**Change in volume per atom and gap between filled and empty levels of manganese-doped crystals**

This table records the calculated change in volume per atom and gap between filled and empty levels for 9 manganese-doped crystals. All calculations were done with r2SCAN in the unnamed plane-wave code.

| crystal | crystal structure | defect | change in volume (%) | gap between filled and empty levels (eV) |
|---|---|---|---|---|
| GaInTe2 | I4/mcm | Mn-doped, cell of 32 atoms | -1.85 | 0.0 |
| GaN | zinc blende | Mn-doped, cell of 32 atoms | 0.38 | 0.0 |
| Mo3Te4 | R-3 | Mn-doped, cell of 28 atoms | -1.55 | 0.0 |
| CrCuS2 | R3m | Mn-doped, cell of 28 atoms | 0.63 | 0.0 |
| BaSi2 | Pnma | Mn-doped, cell of 24 atoms | -0.24 | 0.2 |
| FePS | P2_1/c | Mn-doped, cell of 36 atoms | 0.74 | 0.4 |
| Ta2O5 | C2/c | Mn-doped, cell of 28 atoms | -2.22 | 0.5 |
| CdTe | wurtzite | Mn-doped, cell of 36 atoms | -0.58 | 1.2 |
| MgZnCd2S4 | P3m1 | Mn-doped, cell of 32 atoms | 0.64 | 1.9 |

Although their change in volume per atom was almost equal, at 0.63 % for Mn-doped CrCuS2 and 0.64 % for Mn-doped MgZnCd2S4, the gap between filled and empty levels differed clearly, with 0.0 eV for Mn-doped CrCuS2 and 1.9 eV for Mn-doped MgZnCd2S4. The values did not reveal any clear link between the change in volume per atom and the gap between filled and empty levels.